**Elastic constant C11, elastic constant C33 and formation energy calculated for crystals of space group P6_3/mmc that contain carbon**

For each of 6 crystals of space group P6_3/mmc that contain carbon, the following table gives the elastic constant C11, elastic constant C33 and formation energy as calculated with PBEsol in the unnamed plane-wave code.

| crystal | C11 (GPa) | C33 (GPa) | formation energy (eV/atom) |
|---|---|---|---|
| ScTl3C3 | 192.19 | 106 | 1.029 |
| ScGa3C3 | 387.99 | 269 | 0.048 |
| TiIn3C3 | 226.79 | 100 | 0.761 |
| YIn3C3 | 262.94 | 189 | 0.466 |
| ScIn3C3 | 257.72 | 181 | 0.525 |
| LuIn3C3 | 266.03 | 188 | 0.491 |

At the upper end of the range of formation energy lies ScTl3C3 with 1.029 eV/atom, and at the lower end ScGa3C3 with 0.048 eV/atom. Moving to entries with a higher formation energy, one usually finds that the elastic constant C11 is lower. One deviation concerns LuIn3C3 and YIn3C3, where the formation energy is higher for LuIn3C3 (0.491 eV/atom, compared with 0.466 eV/atom for YIn3C3) but the elastic constant C11 of LuIn3C3 (266.03 GPa) is higher than that of YIn3C3 (262.94 GPa). The series ScGa3C3 0.048 eV/atom, ScIn3C3 0.525 eV/atom, ScTl3C3 1.029 eV/atom shows a steady rise of the formation energy as one element is exchanged for those below it in its group.